**The maximum atomic spin moments of crystals of space group P2_1/m**

The table below lists the maximum atomic spin moments of 17 crystals of space group P2_1/m, which I calculated with PBE in VASP 6.6.1. The column with the mean atomic mass needs no calculation, since the formula already fixes it.

```
crystal,max. spin moment of an atom (μB),mean atomic mass (u)
Ni6Si4P,0.0,45.04
Ca5NiCu4,0.0,51.33
Co2SiGe,0.4,54.65
VIn2AgP7,2.3,55.02
Ca4LaCo5,1.1,59.39
FeNiMo,1.8,70.16
Mn2Cu2SbAs,3.6,72.27
CaCr4Au,1.7,74.17
Ca2In2NiRh,0.0,78.57
ZrHf2Ni3Si3,0.0,78.73
MnZnPd4,3.9,91.00
Hf3Co3SiGe2,0.1,98.40
Hf3CoPd2Si3,0.0,99.06
Ni2Pt,0.7,104.16
HfInFe,1.0,116.38
CoPt5Ge5,0.0,127.04
VPdPt2,0.6,136.88
```

The mean maximum atomic spin moment is 0.1 μB for the 5 crystals that contain silicon and 1.4 μB for all others. I can make out no clear relation between maximum atomic spin moment and mean atomic mass in this table.